The densities given here for 10 crystals that contain phosphorus were obtained by calculation, with LDA as the method and VASP as the code. No calculation is needed for the mean atomic mass, since it follows from the formula alone.

<table>
<tr><th>crystal</th><th>mean atomic mass (u)</th><th>density (g/cm³)</th></tr>
<tr><td>ZrP2O7 (Pa-3)</td><td>27</td><td>3.0</td></tr>
<tr><td>GaP (R-3m)</td><td>50</td><td>4.3</td></tr>
<tr><td>GaInP2 (Cm)</td><td>62</td><td>4.6</td></tr>
<tr><td>InP (P1)</td><td>73</td><td>4.8</td></tr>
<tr><td>Zn3P2 (Pn-3m)</td><td>52</td><td>5.0</td></tr>
<tr><td>SrMn2P2 (P-3m1)</td><td>52</td><td>5.2</td></tr>
<tr><td>Ni2P (P-62m)</td><td>49</td><td>7.8</td></tr>
<tr><td>RuP (Pnma)</td><td>66</td><td>8.5</td></tr>
<tr><td>IrP (zinc blende)</td><td>112</td><td>10.7</td></tr>
<tr><td>WP (Pnma)</td><td>107</td><td>12.6</td></tr>
</table>

The highest density in this set belongs to WP (12.6 g/cm³), and the lowest density belongs to ZrP2O7 (3.0 g/cm³). For most pairs of crystals in the table, the one whose mean atomic mass is higher also has the higher density. The comparison between GaInP2 and Ni2P departs from this pattern, since GaInP2 has the higher mean atomic mass, 62 u against 49 u, while its density is lower, 4.6 g/cm³ against 7.8 g/cm³. That GaInP2 is less dense than Ni2P while having the heavier atoms is explained entirely by the space per atom. In GaInP2 it is 22.02 Å³, in Ni2P it is 10.48 Å³, and density is the mean atomic mass over the volume per atom.

The densities here are likely slightly too high, since LDA usually gives volumes slightly smaller than measured.